Listed below are 12 crystals that contain silicon with their volume per atom and minimum direct gap. All values were calculated with LDA, using VASP.

```
crystal            volume per atom (Å³)  minimum direct gap (eV)
ZrSiO4 (Amm2)                    23.030                      4.8
Y4ZrHfSi2O14 (Cm)                14.043                      4.6
SiC (zinc blende)                10.217                      4.5
Si3Ge3N8 (C2)                    10.254                      3.3
SnSiO4 (Pc)                      15.230                      2.7
Si4GeC5 (R3m)                    10.504                      2.6
Si5SnC6 (P3m1)                   11.064                      2.4
HfSi2N4 (R3m)                     9.877                      2.4
Si5SnC6 (C2)                     11.009                      1.5
HfSiC2 (R3m)                     12.737                      1.2
Si3Ge5 (R3m)                     21.226                      0.5
Si5Ge3 (Amm2)                    20.579                      0.5
```

Among the crystals, the 3 that contain oxygen average 4.0 eV in minimum direct gap. The others average 2.1 eV. The volume per atom and the minimum direct gap show no obvious connection here.